**A table of formation energy and band gap for crystals that contain scandium**

Calculated formation energy and band gap are given for 11 crystals that contain scandium, using PBE as implemented in CP2K 2026.2. Mean atomic masses follow directly from the chemical formulae and were not computed.

| crystal | structure | formation energy (eV/atom) | band gap (eV) | mean atomic mass (u) |
|---|---|---|---|---|
| Sc3InN4 | P2_1/m | −1.39 | 0.87 | 38.21 |
| ScAlGaInS6 | Cm | −0.93 | 1.24 | 44.88 |
| ScZn2Au | Heusler | −0.48 | 0.00 | 93.17 |
| ScCuSeO | Pmm2 | −1.55 | 0.19 | 50.87 |
| Sc3GaN4 | Imma | −1.46 | 0.38 | 32.58 |
| Sc3Cd2AgSn3 | Amm2 | −0.33 | 0.00 | 91.52 |
| Sc4Al3Cu | Im-3m | −0.41 | 0.00 | 40.54 |
| Sc4HgPb | P-6m2 | −0.36 | 0.00 | 97.94 |
| ScBO3 | Pmmn | −2.91 | 3.29 | 20.75 |
| ScAl2InN4 | R3m | −0.89 | 1.56 | 33.72 |
| Sc8AlInN10 | P-1 | −1.59 | 0.53 | 32.08 |

A larger band gap mostly goes with a lower mean atomic mass, though not in every case. Compared with Sc3GaN4, ScAlGaInS6 has a larger band gap (1.24 eV versus 0.38 eV) and yet a higher mean atomic mass (44.88 u versus 32.58 u). A further exception is ScCuSeO: its band gap of 0.19 eV is larger than the 0.00 eV of Sc4Al3Cu, yet its mean atomic mass of 50.87 u is higher than that of Sc4Al3Cu (40.54 u). As is common for PBE, the calculated band gaps are usually smaller than measured ones.